Mean nearest-neighbour distances in crystals of three elements

Using r2SCAN as implemented in the unnamed plane-wave code, the mean nearest-neighbour distances were computed for 17 crystals of three elements. The table summarizes these values. While the other quantities were calculated, the mean atomic mass is obtained simply from the formula.

| crystal | structure | mean atomic mass (u) | mean nearest-neighbour distance (Å) |
|---|---|---|---|
| Ta3Nb2N5 | Amm2 | 80 | 2.22 |
| Ta3V2N5 | P-6m2 | 71 | 2.15 |
| CuPdSn | I4/mmm | 96 | 2.65 |
| TiAlSi | Amm2 | 34 | 2.60 |
| TiTl2F6 | P-3m1 | 63 | 2.11 |
| Ti3AlN4 | R-3m | 28 | 2.07 |
| SiGe5N8 | R-3m | 36 | 1.90 |
| BaSr2O3 | Cmcm | 60 | 2.56 |
| In5AsP4 | Imm2 | 77 | 2.56 |
| Mg5Te2S3 | R3m | 47 | 2.52 |
| BaTa3O6 | R3m | 78 | 2.12 |
| Si3SnO8 | P1 | 28 | 1.64 |
| Ti3WSi8 | Amm2 | 46 | 2.48 |
| AgPtW2 | Pmm2 | 168 | 2.73 |
| Ga7Sb6As | R3m | 92 | 2.61 |
| Pd4SiGe | P-6m2 | 88 | 2.55 |
| LiGaO2 | Pna2_1 | 27 | 1.87 |

A larger mean nearest-neighbour distance usually goes together with a higher mean atomic mass in this table. Not every pair follows this rule. With 2.60 Å against 2.12 Å, TiAlSi has a larger mean nearest-neighbour distance than BaTa3O6, but its mean atomic mass is lower: 34 u compared with 78 u.

The mean nearest-neighbour distance ranges from 1.64 Å for Si3SnO8 to 2.73 Å for AgPtW2. Little separates TiAlSi and Ga7Sb6As in mean nearest-neighbour distance (2.60 Å and 2.61 Å), but their mean atomic mass clearly differs, at 34 u and 92 u respectively.